**Results for crystals that contain copper: density of states near the Fermi level, mean nearest-neighbour distance and Fermi velocity**

For 11 crystals that contain copper, the table gives the density of states near the Fermi level, mean nearest-neighbour distance and Fermi velocity as calculated with rev-vdW-DF2. The calculations were run in VASP.

```
crystal     structure  DOS within 0.2 eV of the Fermi level (states/eV per atom)  mean nearest-neighbour distance (Å)  mean Fermi velocity (×10⁵ m/s)
AlCu           P4/nmm                                                       0.26                                2.530                           9.160
CuBr2       CdI2 type                                                       1.14                                2.579                           1.773
ZrCu           P4/nmm                                                       0.60                                2.713                           4.877
Cu2AsCl          P4mm                                                       0.32                                2.457                           4.903
AlCuAg2          P3m1                                                       0.28                                2.646                           8.819
FeCuTeSe         Pmm2                                                       0.83                                2.460                           2.525
TiCu           P4/nmm                                                       0.61                                2.587                           3.865
Cu2TeS           P4mm                                                       0.65                                2.386                           4.274
CuBr2            C2/m                                                       0.66                                2.426                           3.561
CuF            I4/mmm                                                       0.61                                2.169                           1.838
CuS       zinc blende                                                       0.83                                2.245                           4.885
```

The highest density of states near the Fermi level in the table belongs to CuBr2 (CdI2 type) (1.14 states/eV per atom), and the lowest to AlCu (0.26 states/eV per atom). In this table, a higher Fermi velocity mostly goes along with a lower density of states near the Fermi level.

CuF and CuS are one counterexample. The Fermi velocity of CuS (4.885 ×10⁵ m/s) is higher than that of CuF (1.838 ×10⁵ m/s), but the density of states near the Fermi level of CuS (0.83 states/eV per atom) is higher than that of CuF (0.61 states/eV per atom). For Cu2AsCl the Fermi velocity is 4.903 ×10⁵ m/s, and for CuS it is 4.885 ×10⁵ m/s, which is almost the same. The density of states near the Fermi level, on the other hand, is 0.32 states/eV per atom for Cu2AsCl and 0.83 states/eV per atom for CuS.